Results for crystals of space group Cm that contain selenium: Poisson's ratio, mean nearest-neighbour distance and transverse speed of sound

We calculated the Poisson's ratio, mean nearest-neighbour distance and transverse speed of sound of 10 crystals of space group Cm that contain selenium with PET-MAD-S 1.6 in UPET. The table reports the results.

| crystal | Poisson's ratio | mean nearest-neighbour distance (Å) | transverse speed of sound (km/s) |
|---|---|---|---|
| Bi2Sb2Te3Se3 | 0.2565 | 2.8794 | 1.472 |
| MgZnHg6Se2S6 | 0.3742 | 2.4866 | 1.492 |
| Cd6Te5Se | 0.3500 | 2.7663 | 1.519 |
| CsK3Se6 | 0.2544 | 2.7894 | 1.587 |
| Zn3Hg5Se4S4 | 0.3566 | 2.4984 | 1.602 |
| ZnGaAgSe3 | 0.3350 | 2.4452 | 1.933 |
| Ga4Te2Se3S | 0.2131 | 2.4163 | 2.026 |
| Zn7Te5SeS | 0.2798 | 2.5206 | 2.197 |
| Zn6Se5S | 0.2982 | 2.4167 | 2.397 |
| Mg5Zn3Se4S4 | 0.3223 | 2.4421 | 2.582 |

The mean nearest-neighbour distance is largest for Bi2Sb2Te3Se3 (2.8794 Å). It is smallest for Ga4Te2Se3S (2.4163 Å). The transverse speed of sound mostly falls as the mean nearest-neighbour distance rises. Compare CsK3Se6 with MgZnHg6Se2S6. The mean nearest-neighbour distance is 2.7894 Å for CsK3Se6 and 2.4866 Å for MgZnHg6Se2S6. The transverse speed of sound, however, is 1.587 km/s for CsK3Se6 and 1.492 km/s for MgZnHg6Se2S6, so it is higher for CsK3Se6. With a mean nearest-neighbour distance of 2.4452 Å, ZnGaAgSe3 is close to Mg5Zn3Se4S4 at 2.4421 Å. Its transverse speed of sound of 1.933 km/s, however, lies well apart from the 2.582 km/s of Mg5Zn3Se4S4.